### Crystals of four elements: maximum atomic spin moment and formation energy

The table lists the maximum atomic spin moment and formation energy of 15 crystals of four elements, as calculated with PBE+U in VASP 6.6.1. The mean atomic mass column is obtained from the formula alone, not from the calculations.

| crystal | max. spin moment of an atom (μB) | formation energy (eV/atom) | mean atomic mass (u) |
|---|---|---|---|
| Li2HfFeF8 (I-4) | 3.80 | -3.47 | 33.35 |
| Sr3Ta2CoO9 (C2) | 2.73 | -3.19 | 55.18 |
| CaTlFeF6 (P-31c) | 4.42 | -3.02 | 46.03 |
| CaLi2V2O7 (Cmcm) | 0.00 | -2.57 | 22.32 |
| ScZnCr3O8 (P6_3mc) | 2.60 | -2.43 | 30.33 |
| NaFeRhF6 (P4_2nm) | 3.79 | -2.40 | 32.86 |
| Li2Mn3FeO8 (R-3m) | 4.32 | -2.00 | 25.90 |
| Li4Mn3In3O12 (F222) | 3.72 | -1.99 | 33.14 |
| RbK3V2O6 (P6_3/mcm) | 1.09 | -1.97 | 33.39 |
| Na4InFe3O8 (C2/m) | 4.29 | -1.84 | 31.39 |
| LiMnBiO4 (Imma) | 3.87 | -1.79 | 47.84 |
| Mn5Ni2BiO12 (Cm) | 3.95 | -1.75 | 39.65 |
| CrSO3F (Pnma) | 4.39 | -1.64 | 25.18 |
| KNiAgO2 (Cccm) | 1.76 | -0.88 | 47.53 |
| Cr2Cu3Ag8O10 (Cm) | 3.44 | -0.71 | 57.29 |

The mean atomic mass cannot be told from the maximum atomic spin moment here, since no clear relation between the two is found. The maximum atomic spin moment of CaTlFeF6, 4.42 μB, is close to that of CrSO3F, 4.39 μB. The mean atomic mass, however, is 46.03 u for CaTlFeF6 and 25.18 u for CrSO3F. Averaged over the 5 crystals that contain iron, the maximum atomic spin moment is 4.12 μB. For the remaining crystals, the average is 2.75 μB.